For each of 14 films with (110) faces that contain fluorine, the electron affinity, mean nearest-neighbour distance and minimum direct gap were calculated with PBEsol, using Quantum ESPRESSO, and are entered in the table.

| crystal | crystal structure | film | electron affinity (eV) | mean nearest-neighbour distance (Å) | minimum direct gap (eV) |
|---|---|---|---|---|---|
| CsF(110) | rock salt | 12.6 Å | 0.7 | 2.84 | 4.489 |
| CsKF2(110) | P4/mmm | 5.7 Å | 0.8 | 2.67 | 4.422 |
| KF(110) | rock salt | 11.3 Å | 0.8 | 2.57 | 4.819 |
| RbNaF2(110) | P4/mmm | 13.2 Å | 1.0 | 2.48 | 4.633 |
| SrF2(110) | fluorite | 8.2 Å | 1.0 | 2.41 | 5.636 |
| Cs2InAgF6(110) | Fm-3m | 6.4 Å | 3.8 | 2.27 | 2.527 |
| ZrNF(110) | half-Heusler | 5.5 Å | 2.4 | 2.17 | 2.633 |
| Cu5Cl3F2(110) | – | 9 Å, F at the surface | 4.1 | 2.10 | 1.204 |
| BaZnF4(110) | Cmc2_1 | 4.0 Å | 1.9 | 2.04 | 4.984 |
| CsKSiF6(110) | F-43m | 6.1 Å | 1.2 | 1.95 | 6.652 |
| K2SiF6(110) | Fm-3m | 8.6 Å | 1.5 | 1.94 | 6.857 |
| Li3Al3Br2F10(110) | – | 9 Å, Br at the surface | 2.8 | 1.79 | 4.544 |
| Li3Al3Cl2F10(110) | – | 9 Å, Cl at the surface | 2.9 | 1.77 | 5.265 |
| LiAlF4(110) | P-43m | 5.9 Å | 3.0 | 1.71 | 6.914 |

The largest electron affinity in the table is that of Cu5Cl3F2(110) (4.1 eV), the smallest that of CsF(110) (0.7 eV). Where the mean nearest-neighbour distance is larger, the electron affinity tends to be smaller.

Compare Cs2InAgF6(110) with K2SiF6(110): Cs2InAgF6(110) has the larger mean nearest-neighbour distance (2.27 Å against 1.94 Å) but the larger electron affinity (3.8 eV against 1.5 eV). Cu5Cl3F2(110) and Li3Al3Br2F10(110) also go against the trend. Cu5Cl3F2(110) has the larger mean nearest-neighbour distance (2.10 Å against 1.79 Å), yet its electron affinity is larger (4.1 eV against 2.8 eV).